## Calculated bulk modulus and mean nearest-neighbour distance of crystals of space group Pm-3m

For 15 crystals of space group Pm-3m, the bulk modulus and mean nearest-neighbour distance were calculated with PBEsol, using GPAW. The values are given in the table below.

```
crystal   bulk modulus (GPa)  mean nearest-neighbour distance (Å)
SnPb3Te4               46.13                                 3.20
Pb4TeSe3               52.23                                 3.09
Pb4SeS3                57.03                                 2.98
Mg8SiSn3               46.87                                 2.83
Ge4SeS3                71.46                                 2.70
Ga3AlAs4               87.07                                 2.65
Ca3PN                  67.95                                 2.53
Sc3SnB                 89.23                                 2.49
Sc3PbC                105.75                                 2.44
Sc3InC                106.41                                 2.44
Ga3InB                 70.50                                 2.41
Nb3VC4                317.90                                 2.19
Nb3MoN4               342.62                                 2.18
Fe3SnC                259.69                                 2.06
ScCo3C                236.45                                 2.04
```

The largest mean nearest-neighbour distance in the table is found for SnPb3Te4 (3.20 Å), the smallest for ScCo3C (2.04 Å). For most entries, a larger mean nearest-neighbour distance is accompanied by a lower bulk modulus. This does not hold for Sc3SnB and Ga3InB. The mean nearest-neighbour distance of Sc3SnB is larger (2.49 Å against 2.41 Å), but its bulk modulus is higher (89.23 GPa against 70.50 GPa).